The ionisation energy and band gap of films that contain barium from calculation

Gathered in the table are 9 films that contain barium, together with their ionisation energy and band gap as calculated with GPAW using PBE0@PBE. The structures had been optimised beforehand with PBEsol, a different method from that of the present calculations.

```
crystal         crystal structure                     film  ionisation energy (eV)  band gap (eV)
BaPbTe2(110)                    –  10 Å, Pb at the surface                   6.005          1.947
BaLiTeF(100)               P4/nmm                    6.7 Å                   4.752          3.044
BaS(110)                rock salt                   13.7 Å                   4.898          3.546
BaSrO2(110)                P4/mmm                    8.0 Å                   4.575          3.833
Ba2HfO4(001)               I4/mmm                   13.3 Å                   5.311          4.761
BaHCl(100)                      –   9 Å, Ba at the surface                   5.968          5.356
BaSrZr2O6(100)              I-42m                    8.7 Å                   7.332          5.984
BaCl2(10-10)                P-62m                    6.9 Å                   8.937          7.474
BaCaF4(11-20)                R-3m                    6.2 Å                   8.436          7.945
```

The largest band gap in the set belongs to BaCaF4(11-20) (7.945 eV), and the smallest to BaPbTe2(110) (1.947 eV). The data suggest that the ionisation energy is generally higher in crystals whose band gap is larger. One pair that goes against it is BaSrO2(110) and BaPbTe2(110). Although BaSrO2(110) has the larger band gap, 3.833 eV compared with 1.947 eV, its ionisation energy of 4.575 eV is lower than the 6.005 eV of BaPbTe2(110).